The table below lists the Debye temperature and lattice parameter a of 6 crystals of space group P6_3mc that contain carbon, all calculated with PBEsol in VASP 6.6.1.

```
crystal  elastic Debye temperature (K)  a (Å)
NbGaC2                             446   3.44
SnC                                474   3.56
Si2GeC3                            953   3.14
Si2SnC3                            755   3.24
LiCSN                              238   4.17
Si2PbC3                            594   3.28
```

As a rule, though not without exceptions, the crystals whose lattice parameter a is larger are those whose Debye temperature is lower. The comparison of SnC with NbGaC2 runs against this pattern. Although SnC has a larger lattice parameter a (3.56 Å versus 3.44 Å), its Debye temperature of 474 K is higher than that of NbGaC2 (446 K). A clear trend appears in the series Si2GeC3 953 K, Si2SnC3 755 K, Si2PbC3 594 K. Here a single element moves down its group, and the Debye temperature becomes smaller each time.